Table of densities of states near the Fermi level for crystals that contain antimony

The table below lists the densities of states near the Fermi level of 17 crystals that contain antimony, as I calculated them with PBEsol in VASP 6.6.1. All calculations start from structures that I relaxed earlier with PBE. The mean atomic mass is listed for reference and follows from the formula alone. I cannot tell from these calculations whether every crystal listed here can be made. Some are known only on paper.

```
crystal      structure  mean atomic mass (u)  DOS within 0.2 eV of the Fermi level (states/eV per atom)
Ga2In2Sb3As        R3m                101.16                                                      0.081
Ga3SbAsPN2          Cm                 58.10                                                      0.134
GaIn2BSb4           Pm                 99.65                                                      0.145
Tl5BiSb4         I-4m2                171.79                                                      0.212
Sn3Sb5            P4mm                120.62                                                      0.281
Mn2CoCuSb2         R3m                 79.31                                                      0.284
Mn2CoAuSb2         R3m                101.55                                                      0.329
SnSb2Te2S2       I-4m2                 97.36                                                      0.377
Ni3Sn2Sb2         C2/m                 93.86                                                      0.446
Zn2Sb           P4/nmm                 84.17                                                      0.447
ScAl2Sb3         P-6m2                 77.37                                                      0.475
InAg2SbO5         P4mm                 59.15                                                      0.525
Ni6PbSb         P4/mmm                 85.14                                                      0.567
Pt6PbSb         P4/mmm                187.43                                                      0.569
Hf2Ta3MnSb2         Pm                149.79                                                      0.721
GaFe2Sb           P2_1                 75.79                                                      0.949
FeSb         NiAs type                 88.80                                                      1.019
```

The density of states near the Fermi level ranges from 0.081 states/eV per atom for Ga2In2Sb3As to 1.019 states/eV per atom for FeSb. Knowing the mean atomic mass of a crystal in this table tells little about its density of states near the Fermi level. Averaged over the 3 crystals that contain indium, the density of states near the Fermi level is 0.250 states/eV per atom. For the rest it is 0.486 states/eV per atom.